The table lists 6 crystals of space group F-43m with their minimum optical phonon frequency, maximum zone-centre phonon frequency without LO shift and volume per atom. All values were calculated with PBEsol in the unnamed plane-wave code.

| crystal | min. optical phonon at Γ (cm⁻¹) | max. phonon at Γ, no LO shift (cm⁻¹) | volume per atom (Å³) |
|---|---|---|---|
| Ga5CuSe8 | 41.19 | 246 | 21.3 |
| Li2CdAg | 124.89 | 353 | 16.8 |
| MnCoPtGe | 126.91 | 232 | 13.2 |
| TaCuW2 | 128.25 | 188 | 15.3 |
| AlCu2Ru | 174.15 | 315 | 12.5 |
| Fe2RuSn | 179.51 | 233 | 13.8 |

Crystals with a higher minimum optical phonon frequency tend to have a smaller volume per atom. The rule is not strict. Compare TaCuW2 and MnCoPtGe. TaCuW2 has the higher minimum optical phonon frequency, 128.25 cm⁻¹ against 126.91 cm⁻¹. But its volume per atom, 15.3 Å³, is larger than the 13.2 Å³ of MnCoPtGe.